**Calculated mean nearest-neighbour distance and density of crystals of space group C2/m**

For 17 crystals of space group C2/m, we calculated mean nearest-neighbour distance and density with PET-OMAD-S in UPET. The results are in the table. The mean atomic mass was not computed. It is taken from each formula.

| crystal | mean nearest-neighbour distance (Å) | density (g/cm³) | mean atomic mass (u) |
|---|---|---|---|
| NiCu5 | 2.50 | 9.375 | 62.74 |
| Sc2AlInN4 | 2.16 | 5.523 | 35.97 |
| Hf3C2N | 2.28 | 13.271 | 95.58 |
| V2CoSe4 | 2.39 | 7.075 | 68.10 |
| In3Au5O4 | 2.12 | 10.161 | 116.11 |
| Si3Ge | 2.36 | 3.160 | 39.22 |
| Mg5Cd | 3.08 | 2.993 | 38.99 |
| K2Ag4S3 | 2.65 | 5.084 | 67.32 |
| Al3Sn | 2.86 | 4.312 | 49.91 |
| BaSi2 | 2.74 | 4.363 | 64.50 |
| ZrHfCN | 2.28 | 10.204 | 73.93 |
| Al3Cu | 2.65 | 4.078 | 36.12 |
| Ta3Nb2C5 | 2.21 | 11.926 | 78.87 |
| Si3Sn | 2.42 | 3.657 | 50.74 |
| Ta5NbC6 | 2.21 | 13.508 | 89.14 |
| Si | 2.34 | 2.240 | 28.09 |
| Ag2CO3 | 1.67 | 6.027 | 45.96 |

Where the mean atomic mass is higher, the density is usually higher too. The trend fails for Si3Sn and Sc2AlInN4. Si3Sn has the higher mean atomic mass of the two, 50.74 u against 35.97 u. Still, its density is lower, at 3.657 g/cm³ against 5.523 g/cm³. Si3Sn has heavier atoms but is less dense than Sc2AlInN4. The reason is that its atoms take up more room: 23.0 Å³ per atom against 10.8 Å³. Density is mean atomic mass over volume per atom. Crystals that contain carbon (5 of them) average 10.987 g/cm³ in density, the rest 5.168 g/cm³.